Sheets that contain sulfur: electron affinity and minimum direct gap

Listed here are 7 sheets that contain sulfur together with their electron affinity and minimum direct gap, each calculated with r2SCAN+D4 in VASP. The crystal structures were relaxed beforehand with PBE+D3(BJ).

```
crystal                  form  electron affinity (eV)  minimum direct gap (eV)
MgAl2S4              2 layers                   3.058                    2.912
Ga2SeS               4 layers                   3.766                    1.843
GaS                  4 layers                   3.901                    2.344
Al2SeS    parallel, Se over S                   4.025                    2.885
Bi4Te3S3         single layer                   4.940                    0.998
Bi4Se5S              2 layers                   5.043                    0.750
Bi2S3                2 layers                   5.250                    1.001
```

Of the crystals in the table, Bi2S3 has the largest electron affinity (5.250 eV) and MgAl2S4 the smallest (3.058 eV). Crystals with a larger electron affinity tend to have a smaller minimum direct gap. The tendency does not hold for Al2SeS and Ga2SeS. Although the electron affinity of Al2SeS is larger (4.025 eV, compared with 3.766 eV), its minimum direct gap of 2.885 eV is larger than the 1.843 eV of Ga2SeS. Averaged over the 3 crystals that contain bismuth, the electron affinity is 5.078 eV. For the others the average is 3.688 eV.